This table lists 13 crystals of space group R-3m that contain oxygen together with their elastic constant C12 and Young's modulus, each computed with MACE-MPA-0 as implemented in MACE 0.3.16.

\begin{tabular}{lrr}
\hline
crystal & C12 (GPa) & Young's modulus (GPa) \\
\hline
NaAg7O4 & 49 & 9.6 \\
KSbO2 & 68 & 84.3 \\
InAuO2 & 67 & 100.2 \\
Li2NbCr3O8 & 76 & 116.3 \\
GaIn3Cd2O8 & 105 & 124.5 \\
ZnPtO2 & 90 & 135.9 \\
SrCaO2 & 53 & 151.9 \\
Zr2HfSiO8 & 175 & 201.4 \\
Hf5CO4 & 205 & 234.9 \\
Zr2Hf2GeO10 & 157 & 236.4 \\
HfVO4 & 189 & 240.3 \\
LiAlO2 & 108 & 259.2 \\
ScAl2CNO & 123 & 292.3 \\
\hline
\end{tabular}

Across the table, the Young's modulus spans from 9.6 GPa in NaAg7O4 up to 292.3 GPa in ScAl2CNO. On the whole, the data show a positive tendency, with a higher elastic constant C12 mostly found alongside a higher Young's modulus.

ScAl2CNO and Hf5CO4 run counter to this tendency. The Young's modulus of ScAl2CNO (292.3 GPa) exceeds that of Hf5CO4 (234.9 GPa), whereas the elastic constant C12 of ScAl2CNO (123 GPa) is lower than that of Hf5CO4 (205 GPa). The mean Young's modulus is 228.2 GPa for the 4 crystals that contain hafnium and 141.6 GPa for all others.